# Crystals of four elements: calculated formation energy and volume per atom

The formation energy and volume per atom given here for 9 crystals of four elements were obtained by calculation, with SevenNet-0 as the method and SevenNet 0.13.0 as the code. Unlike the other columns, the mean atomic mass comes from the formula of each crystal rather than from the calculations.

| crystal | structure | mean atomic mass (u) | formation energy (eV/atom) | volume per atom (Å³) |
|---|---|---|---|---|
| Sn2Pb2TeSe3 | P4/mmm | 127 | -0.446 | 30.454 |
| TaNbAsP | Cm | 95 | -0.743 | 17.011 |
| BaZr2PbO6 | Pmm2 | 62 | -2.862 | 15.367 |
| LaIn2BiO6 | Pmn2_1 | 67 | -1.972 | 14.367 |
| Ca2YRuO6 | C2/m | 37 | -2.446 | 13.351 |
| Mg3ZnCdO5 | Cm | 33 | -2.079 | 13.140 |
| Zr2HfTiO8 | P-1 | 45 | -3.308 | 12.502 |
| AlCuSnO4 | Imma | 39 | -1.664 | 11.355 |
| ZrTi2SnO8 | Pmm2 | 36 | -2.659 | 11.057 |

The two properties tend to move together: where the volume per atom is larger, the mean atomic mass is usually higher too. The tendency does not hold for Ca2YRuO6 and Zr2HfTiO8. Here the crystal with the larger volume per atom is Ca2YRuO6 (13.351 Å³ against 12.502 Å³), but the mean atomic mass of Ca2YRuO6 (37 u) is lower than that of Zr2HfTiO8 (45 u). Of the crystals in the table, Sn2Pb2TeSe3 has the largest volume per atom, at 30.454 Å³, and ZrTi2SnO8 the smallest volume per atom, at 11.057 Å³.